## A table of Fermi velocities for crystals of space group P3m1

Using VASP with SCAN, the Fermi velocities were calculated for 11 crystals of space group P3m1, and the table below gives the values. Structural relaxation had already been done with PBEsol, and the calculations use those structures. No calculation is needed for the mean atomic mass, which is given by the formula.

| crystal | mean atomic mass (u) | mean Fermi velocity (×10⁵ m/s) |
|---|---|---|
| TaNbP2 | 84.0 | 2.2 |
| Cu2AsCl | 59.4 | 5.1 |
| InBSb2 | 92.3 | 5.0 |
| EuSiSb2 | 105.9 | 3.4 |
| AuBiTe2 | 165.3 | 4.8 |
| ZrTaCN | 74.5 | 3.0 |
| CoRhRu | 87.6 | 4.3 |
| ZnInNiBi | 112.0 | 8.2 |
| TaNbCN | 75.0 | 4.0 |
| InAuSe2 | 117.4 | 3.1 |
| MgCoAsCl | 48.4 | 6.0 |

As far as this table shows, the mean atomic mass cannot be told from the Fermi velocity.